Using VASP at the r2SCAN+rVV10 level, I obtained the lattice parameter a and net spin moment per atom for 11 crystals of space group P-3m1, as tabulated below.

| crystal | a (Å) | net moment per atom (μB) |
|---|---|---|
| MnH2O2 | 3.31 | 1.00 |
| VPtS4 | 3.43 | 0.17 |
| Ga2Fe2O5 | 3.12 | 0.91 |
| ReWTe4 | 3.59 | 0.16 |
| NiH2O2 | 3.11 | 0.40 |
| FeH2O2 | 3.23 | 0.80 |
| Ga2Fe2Te5 | 4.08 | 0.81 |
| VPtSe2S2 | 3.56 | 0.21 |
| VPtSe4 | 3.63 | 0.20 |
| Ga2Fe2Se5 | 3.79 | 0.89 |
| CoH2O2 | 3.12 | 0.60 |

- I find the largest net spin moment per atom for MnH2O2 and the smallest for ReWTe4, at 1.00 μB and 0.16 μB respectively.
- No consistent trend links the net spin moment per atom to the lattice parameter a among these crystals.
- Although the net spin moment per atom of FeH2O2 (0.80 μB) is close to that of Ga2Fe2Te5 (0.81 μB), their lattice parameters a differ markedly, at 3.23 Å and 4.08 Å.
- I find a mean net spin moment per atom of 0.19 μB for the 3 crystals that contain vanadium, and of 0.70 μB for all others.